The values of density of states near the Fermi level and maximum atomic spin moment shown here for 12 point defects in crystals that contain cobalt come from LAK calculations carried out in VASP 6.6.1. Before these calculations, all structures had been relaxed using PBEsol.

| crystal | crystal structure | defect | DOS within 0.4 eV of the Fermi level (states/eV per atom) | max. spin moment of an atom (μB) |
|---|---|---|---|---|
| Co3RuSi4 | R3 | 25% Al | 0.2 | 0.828 |
| V2CoNiSi2 | R3m | V-on-Si antisite (next to 1 Co and 3 Ni), cell of 24 atoms | 0.3 | 1.902 |
| CoCu2 | fluorite | 12.5% Ru | 0.4 | 2.002 |
| Co | fcc | H interstitial, cell of 28 atoms | 0.6 | 1.913 |
| Co5Ru2Si2Ge2 | P3m1 | 20% Al | 0.5 | 1.975 |
| Fe2Co3Ni3 | P4mm | 25% Ru | 0.6 | 3.109 |
| Fe3Co4Ni5 | Pm | 20% Au | 0.5 | 3.113 |
| TaAlCo2 | P4/mmm | 25% Cu | 0.5 | 1.487 |
| Fe3Co2Ni | P4/mmm | 16.7% Pt | 0.5 | 3.271 |
| Nb3Co3Si2Ge | P-6 | 16.7% Ga | 0.6 | 1.429 |
| Fe3CoNi8 | Pmmm | 12.5% Al | 0.5 | 3.192 |
| YCo2Ge2 | I4/mmm | Ni-doped, cell of 25 atoms | 0.5 | 1.517 |

There is no clear trend linking the density of states near the Fermi level to the maximum atomic spin moment in this set.